The table lists the surface energy and mean nearest-neighbour distance of 6 films with (110) faces, calculated with MEAM in LAMMPS.

\begin{tabular}{lrrrr}
\hline
crystal & crystal structure & film & surface energy (J/m²) & mean nearest-neighbour distance (Å) \\
\hline
Ti(110) & fcc & 7.2 Å & 2.3 & 2.8098 \\
W(110) & bcc & 8.9 Å & 3.4 & 2.6841 \\
Pd(110) & fcc & 8.4 Å & 1.7 & 2.6627 \\
AlFe3(110) & Fm-3m & 4.1 Å & 2.1 & 2.4946 \\
MnCoNi2(110) & Pmmm & 6.2 Å & 1.6 & 2.4676 \\
Fe2CoNi(110) & P4/mmm & 8.1 Å & 2.0 & 2.4351 \\
\hline
\end{tabular}

No crystal in the table has a mean nearest-neighbour distance above that of Ti(110), which is 2.8098 Å, and none has one below that of Fe2CoNi(110), which is 2.4351 Å. The surface energy mostly follows the mean nearest-neighbour distance: crystals with a larger mean nearest-neighbour distance generally show a higher surface energy. Compare Ti(110) with W(110): the mean nearest-neighbour distance is larger for Ti(110) (2.8098 Å) than for W(110) (2.6841 Å), while the surface energy of Ti(110) (2.3 J/m²) is lower than that of W(110) (3.4 J/m²). This is an exception to the tendency.